# Calculated Young's modulus and volume per atom of elemental crystals

The table summarizes ADP results from LAMMPS for the Young's modulus and volume per atom of 7 elemental crystals.

```
crystal	structure	Young's modulus (GPa)	volume per atom (Å³)
Ni	fcc	221	10.903
Ni	hcp	182	10.948
Nb	bcc	141	17.724
Nb	Fd-3m	134	18.673
Cu	fcc	129	11.810
Zr	fcc	71	23.385
Zr	hcp	39	23.147
```

Of all entries, Ni (fcc) shows the highest Young's modulus, 221 GPa, and Zr (hcp) the lowest, 39 GPa. Broadly, crystals with a larger volume per atom tend to have a lower Young's modulus. Still, there are departures from the trend, such as Nb (bcc) and Cu. Here Nb (bcc) has the larger volume per atom, at 17.724 Å³ against 11.810 Å³, while its Young's modulus is higher, at 141 GPa against 129 GPa.